For 11 crystals that contain gallium we collect here the effective hole mass and minimum direct gap, obtained from calculations with LAK in VASP 6.6.1. The geometries used here come from an earlier relaxation with r2SCAN. The mean atomic mass column needs no calculation, since it is fixed by the formula of each crystal.

| crystal | mean atomic mass (u) | hole mass (mₑ) | minimum direct gap (eV) |
|---|---|---|---|
| GaAlN2 (P3m1) | 31 | 0.728 | 3.47 |
| Al4GaP5 (Imm2) | 33 | 0.363 | 2.39 |
| GaAlP2 (Cm) | 40 | 0.398 | 2.46 |
| Sc2Ga2InN5 (R3m) | 41 | 0.688 | 2.82 |
| AlGaIn2N4 (I-4) | 48 | 0.485 | 1.70 |
| Al2GaIn5N8 (Cm) | 51 | 0.460 | 1.25 |
| AlGaIn3P5 (Imm2) | 60 | 0.280 | 2.06 |
| GaInP2 (Pmn2_1) | 62 | 0.263 | 2.00 |
| AlGa2BSb4 (Cm) | 83 | 0.121 | 0.44 |
| AlGa4Sb5 (R3m) | 91 | 0.100 | 0.75 |
| GaInSb2 (Pmn2_1) | 107 | 0.055 | 0.32 |

The mean atomic mass and the effective hole mass broadly run against each other: where the mean atomic mass is higher, the effective hole mass is usually smaller. The tendency breaks down for AlGaIn2N4 and Al4GaP5: AlGaIn2N4 has the higher mean atomic mass of the two (48 u against 33 u), yet its effective hole mass (0.485 mₑ) is larger than that of Al4GaP5 (0.363 mₑ). For the 3 crystals that contain antimony, the effective hole mass averages 0.092 mₑ. The other crystals in the table average 0.458 mₑ. The effective hole mass spans a range from 0.055 mₑ for GaInSb2 to 0.728 mₑ for GaAlN2.